Below we give the densities of states near the Fermi level for 6 crystals of three elements, as calculated with PBE in Quantum ESPRESSO 7.5. All calculations use structures that we first relax with PBEsol. The mean atomic mass column reflects the composition only and is not a result of the calculations.

```
crystal	structure	DOS within 0.2 eV of the Fermi level (states/eV per atom)	mean atomic mass (u)
AlPtMo6	Pm-3	0.526	99.72
NbCrS4	Cmmm	0.473	45.52
Ti2NbO6	C222	0.466	31.63
AuPd3Sn2	P-3m1	0.347	125.61
TiTa3C4	Pm-3m	0.294	79.85
MgHgS2	P4/mmm	0.214	72.25
```

The density of states near the Fermi level ranges from 0.214 states/eV per atom for MgHgS2 to 0.526 states/eV per atom for AlPtMo6. In this set, the density of states near the Fermi level does not follow the mean atomic mass in any evident way.